Listed here are the lattice parameter c and electronic permittivity of 7 crystals of space group P-4m2, as obtained from LDA calculations run in the unnamed code. The mean atomic mass column needs no calculation, since it follows from the formula alone.

| crystal | mean atomic mass (u) | c (Å) | electronic relative permittivity |
|---|---|---|---|
| MgZnTe2 | 86 | 6.258 | 7.243 |
| MgZnSe2 | 62 | 5.764 | 6.021 |
| Al2AsP | 40 | 5.528 | 8.858 |
| GaAlP2 | 40 | 5.411 | 9.482 |
| MgZnS2 | 38 | 5.480 | 5.122 |
| GaAlN2 | 31 | 4.384 | 5.076 |
| MgZnO2 | 30 | 4.422 | 3.758 |

If one sorts the crystals by electronic permittivity, the mean atomic mass mostly increases along with it: a higher electronic permittivity tends to come with a higher mean atomic mass. One exception is GaAlP2. Its electronic permittivity is higher than that of MgZnTe2 (9.482 against 7.243), and still its mean atomic mass, at 40 u, is lower than that of MgZnTe2, at 86 u. The highest electronic permittivity in the table belongs to GaAlP2, at 9.482. The lowest belongs to MgZnO2, at 3.758. The mean electronic permittivity is 5.536 for the 4 crystals that contain zinc and 7.805 for all others.